Calculated maximum shift of a host atom, defect formation energy and outward shift of the neighbours of point defects in crystals that contain bismuth

Here we collect 6 point defects in crystals that contain bismuth. For each one the table gives the maximum shift of a host atom, defect formation energy and outward shift of the neighbours, calculated with PBEsol using SIESTA.

```
crystal     crystal structure                                                                 defect  max. shift of a host atom (Å)  defect formation energy (eV)  mean outward shift of neighbours (Å)
RbTl2Bi                I4/mmm  Tl vacancy, −0.8% biaxial strain in the (001) plane, cell of 31 atoms                            0.4                         0.318                                 -0.13
Li3Bi                   Fm-3m                                           Bi vacancy, cell of 31 atoms                            0.2                         0.866                                 -0.10
YPdBi            half-Heusler                                     Y-on-Bi antisite, cell of 24 atoms                            0.1                         2.714                                 -0.10
BiSbS3                     C2                                    Sb-on-Bi antisite, cell of 30 atoms                            0.4                         0.181                                 -0.03
BiSbTe2Se                   –                             Bi-on-Se antisite, sheet, cell of 20 atoms                            0.2                         1.923                                  0.07
BiSbAs2O10                P-1                              O vacancy (site 3 of 5), cell of 27 atoms                            0.4                         0.364                                  0.10
```

If you compare pairs of crystals, the one with the larger maximum shift of a host atom mostly has the lower defect formation energy. The defect formation energy ranges from 0.181 eV for the Sb-on-Bi antisite in BiSbS3 up to 2.714 eV for the Y-on-Bi antisite in YPdBi.

For the defect energies, atoms are exchanged with the pure elements, and the defects are neutral.